Calculated lattice parameter c, volume per atom and maximum zone-centre phonon frequency without LO shift of crystals of the NiAs type that contain antimony

The table lists lattice parameter c, volume per atom and maximum zone-centre phonon frequency without LO shift for 6 crystals of the NiAs type that contain antimony, calculated with PET-OMat-S in UPET.

```json
[
  {"crystal": "MnSb", "c (Å)": 5.481, "volume per atom (Å³)": 20.1, "max. phonon at Γ, no LO shift (cm⁻¹)": 227.40},
  {"crystal": "NiSb", "c (Å)": 5.157, "volume per atom (Å³)": 17.5, "max. phonon at Γ, no LO shift (cm⁻¹)": 254.86},
  {"crystal": "TiSb", "c (Å)": 6.061, "volume per atom (Å³)": 22.3, "max. phonon at Γ, no LO shift (cm⁻¹)": 236.95},
  {"crystal": "TaSb", "c (Å)": 5.852, "volume per atom (Å³)": 23.2, "max. phonon at Γ, no LO shift (cm⁻¹)": 168.63},
  {"crystal": "PdSb", "c (Å)": 5.715, "volume per atom (Å³)": 21.1, "max. phonon at Γ, no LO shift (cm⁻¹)": 180.22},
  {"crystal": "CrSb", "c (Å)": 5.932, "volume per atom (Å³)": 20.5, "max. phonon at Γ, no LO shift (cm⁻¹)": 247.85}
]
```

Where the lattice parameter c is larger, the volume per atom is usually larger too. Compared with TaSb, TiSb has a larger lattice parameter c (6.061 Å, 5.852 Å) and still a smaller volume per atom (22.3 Å³, 23.2 Å³). The largest volume per atom belongs to TaSb (23.2 Å³), the smallest to NiSb (17.5 Å³).